Table of maximum atomic spin moment and maximum gap near the Fermi level for point defects in crystals that contain zinc

The table below gives the maximum atomic spin moment and maximum gap near the Fermi level of 13 point defects in crystals that contain zinc, as calculated with PBE in GPAW 26.7.0.

| crystal | crystal structure | defect | max. spin moment of an atom (μB) | max. gap near the Fermi level (eV) |
|---|---|---|---|---|
| K4ZnAs2 | R-3m | K vacancy (9-fold site), cell of 27 atoms | 0.06 | 0.7 |
| Zn2Pb4Te5Se | Pm | 10% P | 0.11 | 0.2 |
| ZnGeO3 | R-3 | 12.5% B | 0.14 | 1.9 |
| Zn2SiGeN4 | Pc | N vacancy (site 2 of 4), cell of 31 atoms | 0.14 | 1.5 |
| ZnSiO3 | R32 | Zn vacancy, cell of 39 atoms | 0.14 | 3.0 |
| ZnS | Cmc2_1 | 6.25% As, −1% biaxial strain in the (10-10) plane | 0.17 | 1.6 |
| Mg3ZnO4 | C2/m | 12.5% N | 0.21 | 2.3 |
| Zn2CdO3 | P3m1 | Cd vacancy, cell of 23 atoms | 0.26 | 0.4 |
| Zn2PI | – | S-doped, sheet, cell of 36 atoms | 0.28 | 0.6 |
| ZnCdSnO4 | Pmma | Zn vacancy, cell of 27 atoms | 0.31 | 0.6 |
| ZnF2 | rutile | 25% Ag, +1.6% biaxial strain in the (001) plane | 0.56 | 2.1 |
| Mg4ZnO5 | R-3m | Cu-doped, cell of 40 atoms | 0.61 | 1.8 |
| ZnCdTe2 | R3m | 25% Mn | 4.12 | 0.6 |

Of all crystals listed, ZnCdTe2 with 25% Mn has the largest maximum atomic spin moment, at 4.12 μB, and the K vacancy in K4ZnAs2 the smallest, at 0.06 μB. Within this table, the maximum gap near the Fermi level gives no clear indication of the maximum atomic spin moment. A mean maximum atomic spin moment of 1.56 μB is found for the 3 crystals that contain cadmium, compared with 0.24 μB for the rest.